Table of Drude plasma energy, basal-plane product of resistivity and mean free path and lattice parameter a for crystals of space group P6/mmm

The Drude plasma energy, basal-plane product of resistivity and mean free path and lattice parameter a given here for 11 crystals of space group P6/mmm are calculated values (r2SCAN, VASP 6.6.1).

```
crystal,Drude plasma energy (eV),basal-plane product of resistivity and mean free path (×10⁻¹⁶ Ω m²),a (Å)
LaCu2,5.25,10.0,4.305
AlP2,11.20,4.8,4.060
Al2Mo,5.03,10.4,4.387
YSi2,7.08,6.7,4.070
NbB2,8.62,6.1,3.114
TaP2,9.34,6.3,4.155
SrSi2,5.92,8.2,4.087
TaB2,9.34,5.8,3.092
TaC2,10.01,4.8,3.245
NbP2,8.74,6.5,4.142
ZrP2,8.13,6.1,4.081
```

AlP2 has the highest Drude plasma energy of all entries, 11.20 eV, while Al2Mo has the lowest Drude plasma energy, 5.03 eV. For most pairs of crystals in the table, the one with the higher Drude plasma energy has the smaller basal-plane product of resistivity and mean free path. One deviation concerns NbP2 and ZrP2: with 8.74 eV against 8.13 eV, NbP2 has the higher Drude plasma energy, yet its basal-plane product of resistivity and mean free path, 6.5 ×10⁻¹⁶ Ω m², is larger than the 6.1 ×10⁻¹⁶ Ω m² of ZrP2. Grouping the table by whether the crystals contain tantalum gives a mean Drude plasma energy of 9.56 eV for those 3 crystals and 7.50 eV for the others.